A table of Debye temperature, density of states near the Fermi level, elastic constant C44 and longitudinal speed of sound for crystals that contain oxygen

The table below lists the Debye temperature, density of states near the Fermi level, elastic constant C44 and longitudinal speed of sound of 7 crystals that contain oxygen, all calculated with PBEsol in VASP 6.6.1.

| crystal | structure | elastic Debye temperature (K) | DOS within 0.2 eV of the Fermi level (states/eV per atom) | C44 (GPa) | longitudinal speed of sound (km/s) |
|---|---|---|---|---|---|
| Sr2HfFeO6 | Fm-3m | 567.6 | 0.4 | 92.5 | 6.86 |
| CaCuO2 | P4/mmm | 556.8 | 0.2 | 39.4 | 6.83 |
| Ba2RuSnO6 | Fm-3m | 501.5 | 0.5 | 86.4 | 6.28 |
| Mg2Sc6O | Fm-3m | 455.2 | 1.1 | 58.2 | 6.38 |
| SrWO3 | cubic perovskite | 442.2 | 0.3 | 48.8 | 6.14 |
| ZnCdCu2O4 | P4/mmm | 378.7 | 0.5 | 48.7 | 5.66 |
| Lu3MgO | Pm-3m | 298.2 | 0.5 | 60.7 | 4.11 |

On the whole, longitudinal speed of sound and Debye temperature go together here: where the longitudinal speed of sound is higher, the Debye temperature is usually higher too. Exceptions exist. For Mg2Sc6O, the longitudinal speed of sound is 6.38 km/s and the Debye temperature 455.2 K, for Ba2RuSnO6 they are 6.28 km/s and 501.5 K, so the longitudinal speed of sound of Mg2Sc6O is higher while its Debye temperature is lower. The table spans longitudinal speed of sound values from 4.11 km/s for Lu3MgO up to 6.86 km/s for Sr2HfFeO6.